# Density, density of states near the Fermi level and volume per atom across a set of crystals that contain iridium

For 7 crystals that contain iridium, we collect here the density, density of states near the Fermi level and volume per atom as calculated with mBEEF using VASP.

| crystal | density (g/cm³) | DOS within 0.2 eV of the Fermi level (states/eV per atom) | volume per atom (Å³) |
|---|---|---|---|
| HfTlIrRu (F-43m) | 16.9 | 0.15 | 16.591 |
| IrWO4 (Cmmm) | 11.1 | 0.24 | 10.963 |
| Al5Ir (Pmmm) | 6.2 | 0.35 | 14.690 |
| IrO2 (rutile) | 11.8 | 0.48 | 10.548 |
| NaLiIr2O6 (R3) | 8.3 | 0.54 | 10.229 |
| LiAuIr2O6 (R3) | 10.6 | 0.58 | 10.689 |
| LiAgIr2O6 (R3) | 9.4 | 0.59 | 10.571 |

Broadly, crystals with a larger volume per atom tend to have a lower density of states near the Fermi level. Not every crystal follows this pattern. Compare LiAuIr2O6 and IrO2, whose volume per atom values are 10.689 Å³ and 10.548 Å³, respectively. Although the volume per atom of LiAuIr2O6 is larger, its density of states near the Fermi level (0.58 states/eV per atom) is higher than that of IrO2 (0.48 states/eV per atom).

The tendency fails for LiAgIr2O6 and NaLiIr2O6 too. Here LiAgIr2O6 is the one with the larger volume per atom, 10.571 Å³ as opposed to 10.229 Å³, while its density of states near the Fermi level is higher than that of NaLiIr2O6 (0.59 states/eV per atom and 0.54 states/eV per atom). Among these crystals, HfTlIrRu has the largest volume per atom at 16.591 Å³, while NaLiIr2O6 has the smallest at 10.229 Å³. Taken as a group, the 3 crystals that contain lithium show a mean volume per atom of 10.496 Å³. For the remaining crystals the mean is 13.198 Å³.